### Calculated density of states near the Fermi level, distance to the site's neighbours and change in volume per atom of titanium-doped crystals that contain carbon

We calculate the density of states near the Fermi level, distance to the site's neighbours and change in volume per atom of 20 titanium-doped crystals that contain carbon with PBEsol, using the unnamed plane-wave code, and collect the values in the table below.

| crystal | crystal structure | defect | DOS within 0.4 eV of the Fermi level (states/eV per atom) | mean distance to neighbours (Å) | change in volume (%) |
|---|---|---|---|---|---|
| Zr3HfC4 | Pm-3m | Ti-doped, cell of 32 atoms | 0.15 | 2.2668 | -1.3 |
| Hf2CO | R-3m | Ti-doped, cell of 28 atoms | 0.29 | 2.2571 | -1.1 |
| ZrTa2C3 | P-3m1 | Ti-doped, cell of 24 atoms | 0.31 | 2.2422 | -1.7 |
| Hf2CN | P-3m1 | Ti-doped, cell of 36 atoms | 0.30 | 2.2407 | -0.9 |
| ZrHf2CN2 | I4/mmm | Ti-doped, cell of 30 atoms | 0.23 | 2.2365 | -1.4 |
| ZrNb3C4 | R-3m | Ti-doped, cell of 32 atoms | 0.34 | 2.2313 | -1.3 |
| Hf4WC5 | R-3m | Ti-doped, cell of 30 atoms | 0.21 | 2.2295 | -1.1 |
| HfTa4C5 | R-3m | Ti-doped, cell of 40 atoms | 0.29 | 2.2281 | -0.9 |
| Ta3CN2 | R32 | Ti-doped, cell of 24 atoms | 0.47 | 2.2191 | -0.7 |
| ZrTa4C5 | C2/m | Ti-doped, cell of 30 atoms | 0.29 | 2.2150 | -0.5 |
| Hf5VC2N4 | Cm | Ti-doped, cell of 36 atoms | 0.32 | 2.2025 | -0.9 |
| TaNb2C3 | P2/m | Ti-doped, cell of 24 atoms | 0.34 | 2.1977 | -0.7 |
| Ta2VC3 | Immm | Ti-doped, cell of 30 atoms | 0.42 | 2.1639 | -0.7 |
| TaVC2 | R-3m | Ti-doped, cell of 28 atoms | 0.41 | 2.1580 | -0.8 |
| Zr5Al2C3 | R-3m | Ti-doped, cell of 30 atoms | 0.36 | 2.1559 | -1.4 |
| Nb2InC | P6_3/mmc | Ti-doped, cell of 32 atoms | 0.43 | 2.1248 | -0.4 |
| Nb2GaC | P6_3/mmc | Ti-doped, cell of 32 atoms | 0.39 | 2.1182 | -0.5 |
| Ta2Mo2CN | I-4m2 | Ti-doped, cell of 30 atoms | 0.51 | 2.1126 | 0.3 |
| W2C | P-31m | Ti-doped, cell of 27 atoms | 0.52 | 2.0984 | -0.1 |
| Sc2C | CdI2 type | Ti-doped, cell of 27 atoms | 0.85 | 2.0740 | -1.7 |

The table shows a tendency for the distance to the site's neighbours to decrease as the density of states near the Fermi level increases. Counter to this tendency, the distance to the site's neighbours of Ti-doped Ta3CN2 (2.2191 Å) is larger than that of Ti-doped Zr5Al2C3 (2.1559 Å), even though the density of states near the Fermi level of Ti-doped Ta3CN2 is higher (0.47 states/eV per atom vs 0.36 states/eV per atom). The 7 crystals that contain hafnium have a mean density of states near the Fermi level of 0.26 states/eV per atom, the others a mean of 0.43 states/eV per atom.